Calculated defect formation energy and density of states near the Fermi level of molybdenum vacancies in crystals that contain nitrogen

For 9 molybdenum vacancies in crystals that contain nitrogen, defect formation energy and density of states near the Fermi level were calculated with PBE in Quantum ESPRESSO 7.5 and are tabulated below.

| crystal | crystal structure | defect | defect formation energy (eV) | DOS within 0.4 eV of the Fermi level (states/eV per atom) |
|---|---|---|---|---|
| Mo2N | P6_3/mmc | Mo vacancy, cell of 23 atoms | 2.379 | 0.677 |
| TaMo7N8 | P3m1 | Mo vacancy (site 3 of 3), cell of 31 atoms | 0.888 | 0.454 |
| WMo7N8 | Cm | Mo vacancy (site 4 of 5), cell of 31 atoms | 0.801 | 0.431 |
| NbMoCN | P3m1 | Mo vacancy, cell of 35 atoms | 2.769 | 0.415 |
| MoN | P6_3/mmc | Mo vacancy (site 2 of 2), −1% biaxial strain in the (0001) plane, cell of 31 atoms | −0.144 | 0.405 |
| Ta2WMoN4 | P-6m2 | Mo vacancy, cell of 31 atoms | 1.722 | 0.366 |
| HfMoN2 | P-6m2 | Mo vacancy, cell of 35 atoms | 2.095 | 0.353 |
| TaMoN2 | P3m1 | Mo vacancy (site 2 of 2), cell of 31 atoms | 0.609 | 0.348 |
| MoSiN2 | P3m1 | Mo vacancy, cell of 35 atoms | 3.687 | 0.233 |

Across these crystals, the defect formation energy says little about the density of states near the Fermi level. With 3.687 eV, the Mo vacancy in MoSiN2 tops the table in defect formation energy. At the bottom is the Mo vacancy in MoN, with −0.144 eV.